Here are density and mean nearest-neighbour distance for 18 crystals that contain silver. The calculations used PET-OMat-S and were carried out in UPET. The mean atomic mass follows directly from the formula of each crystal.

```
crystal,structure,density (g/cm³),mean nearest-neighbour distance (Å),mean atomic mass (u)
Li3AgPCl,R3m,2.629,2.3884,32.5
CoAgO2,P6_3/mmc,7.396,1.9738,49.7
Al2CoAg,P4/mmm,6.513,2.5683,55.2
Al3Ag2,P-3m1,5.387,2.6167,59.3
AlAg,I4_1/amd,6.612,2.8752,67.4
Ca2Ag2TeC,P-6m2,5.249,2.7101,72.6
BaAg2SnS4,C2/m,5.117,2.6989,75.0
AgAsSe2,P4/mmm,6.599,2.7618,85.2
Ni3Ag3Sn2,Amm2,9.515,2.6986,92.1
Cu3Ag3Sn2,Pmm2,9.138,2.7807,94.0
Sc2Nb2AgAu,P-1,8.197,2.8481,96.8
CdAg3,Cu3Au type,9.747,2.9724,109.0
Ba2AgSb,Heusler,5.670,3.6333,126.1
AgIr,P4/mmm,15.517,2.7078,150.0
AgAu,CsCl type,14.088,2.8577,152.4
AgAu,Pmmn,14.167,2.9118,152.4
AgAuPt2,C2/m,17.477,2.8312,173.8
AgPtBi2,P-3m1,11.822,2.8720,180.2
```

The mean nearest-neighbour distance ranges from 1.9738 Å for CoAgO2 to 3.6333 Å for Ba2AgSb. Where the mean nearest-neighbour distance is larger, the mean atomic mass is usually higher too. Compare AlAg with AgIr. The mean nearest-neighbour distance of AlAg, 2.8752 Å, is larger than the 2.7078 Å of AgIr. The mean atomic mass of AlAg, 67.4 u, is lower than the 150.0 u of AgIr. This goes against the tendency. Sc2Nb2AgAu and AgPtBi2 share almost the same mean nearest-neighbour distance: 2.8481 Å against 2.8720 Å. Their mean atomic mass differs clearly: 96.8 u against 180.2 u.